Point defects in crystals that contain oxygen: maximum shift of a host atom and defect formation energy

The table lists maximum shift of a host atom and defect formation energy for 10 point defects in crystals that contain oxygen. All values were calculated with PBE in the unnamed plane-wave code.

```
crystal,crystal structure,defect,max. shift of a host atom (Å),defect formation energy (eV)
Mg3Zn5O8,Cm,"Mg-on-Zn antisite (site 2 of 4), cell of 32 atoms",0.0,-2.4
IrWO4,I4_1md,"Ir vacancy, cell of 23 atoms",0.2,-2.3
In3Cu5O4,P2,"In interstitial, cell of 25 atoms",1.3,0.3
SrCdAg4O4,C2,"Ag vacancy (site 1 of 2), cell of 29 atoms",0.7,1.1
HfO2,P2_1/c,"O vacancy (3-fold site), cell of 23 atoms",0.1,1.1
Sr2CuO3,Immm,"Sr interstitial, cell of 31 atoms",1.2,2.7
La4Ti3O12,R-3,"Ti-on-La antisite (9-fold site), cell of 38 atoms",0.4,3.3
IrO2,P4_2/mnm,"O vacancy, cell of 23 atoms",0.2,3.3
MnAl2O4,spinel,"Mn vacancy, cell of 27 atoms",0.2,3.5
ZrHf3O8,P1,"O vacancy (site 2 of 8), cell of 23 atoms",0.1,6.2
```

The O vacancy in ZrHf3O8 has the highest defect formation energy in the table: 6.2 eV. The Mg-on-Zn antisite in Mg3Zn5O8 has the lowest: -2.4 eV. No clear trend links the defect formation energy to the maximum shift of a host atom here.

The defect energies are for neutral defects. Atoms are exchanged with the pure elements.